### Crystals of three elements: minimum direct gaps

For 10 crystals of three elements, the minimum direct gaps given here were computed with HISS, using the unnamed code. The geometries are taken from an earlier relaxation carried out with r2SCAN. The mean atomic mass needs no calculation of this kind, since it is fixed by the formula of each crystal.

| crystal | minimum direct gap (eV) | mean atomic mass (u) |
|---|---|---|
| CdPbP2 (I-42d) | 0.36 | 95.39 |
| CdGeAs2 (I-42d) | 0.78 | 83.72 |
| AlIn2As3 (P3m1) | 1.32 | 80.23 |
| ZnGeAs2 (I-42d) | 1.41 | 71.96 |
| FeAsSe (P2_1/c) | 1.41 | 69.91 |
| GaCuSe2 (I-42d) | 1.82 | 72.80 |
| GaAgSe2 (I-42d) | 1.83 | 83.88 |
| CdCN2 (R-3m) | 4.34 | 38.11 |
| Hf2CN4 (P-3m1) | 4.44 | 60.72 |
| LiNbO3 (R3c) | 5.88 | 29.57 |

Of the crystals in the table, LiNbO3 has the largest minimum direct gap, at 5.88 eV, and CdPbP2 has the smallest, at 0.36 eV. There is a broad tendency for the mean atomic mass to move opposite to the minimum direct gap, so that a larger minimum direct gap mostly comes with a lower mean atomic mass.

Among the crystals that break the pattern are GaAgSe2 and ZnGeAs2, where a larger minimum direct gap for GaAgSe2 (1.83 eV against 1.41 eV) goes with a higher mean atomic mass (83.88 u against 71.96 u). Separating out the 4 crystals that contain arsenic gives a mean minimum direct gap of 1.23 eV for that group and 3.11 eV for the remainder.